### Density of states near the Fermi level, mean nearest-neighbour distance and work function of films with (0001) faces that contain silicon

We calculated the density of states near the Fermi level, mean nearest-neighbour distance and work function of 8 films with (0001) faces that contain silicon. The method was PBE. The calculations ran in CP2K 2026.2.

| crystal | crystal structure | film | DOS within 0.2 eV of the Fermi level (states/eV per atom) | mean nearest-neighbour distance (Å) | work function (eV) |
|---|---|---|---|---|---|
| NbSi2(0001) | P6_422 | 11.0 Å | 0.79 | 2.591 | 4.242 |
| VSi2(0001) | P6_422 | 8.4 Å | 0.98 | 2.481 | 4.259 |
| TaAlSi(0001) | – | 9 Å, Al at the surface | 0.53 | 2.610 | 4.271 |
| TaSi2(0001) | – | 9 Å, Si at the surface | 0.73 | 2.596 | 4.349 |
| TaSiGe(0001) | P3_212 | 4.4 Å | 0.52 | 2.547 | 4.429 |
| Ta5Si4Ge6(0001) | – | 11 Å, Si at the surface | 0.65 | 2.592 | 4.473 |
| AlCo2Si2(0001) | P-3m1 | 13.9 Å | 0.28 | 2.315 | 5.015 |
| NiSi2(0001) | CdI2 type | 15.9 Å | 0.45 | 2.390 | 5.525 |

The highest density of states near the Fermi level in the table belongs to VSi2(0001), at 0.98 states/eV per atom. The lowest belongs to AlCo2Si2(0001), at 0.28 states/eV per atom. The work function and the density of states near the Fermi level tend to move in opposite directions. There may be exceptions. Compare VSi2(0001) with NbSi2(0001). VSi2(0001) has a work function of 4.259 eV, NbSi2(0001) one of 4.242 eV. Still, VSi2(0001) has a higher density of states near the Fermi level, with 0.98 states/eV per atom against 0.79 states/eV per atom. The work function of VSi2(0001) is 4.259 eV, close to the 4.271 eV of TaAlSi(0001). Yet the density of states near the Fermi level of VSi2(0001) is 0.98 states/eV per atom, while that of TaAlSi(0001) is 0.53 states/eV per atom.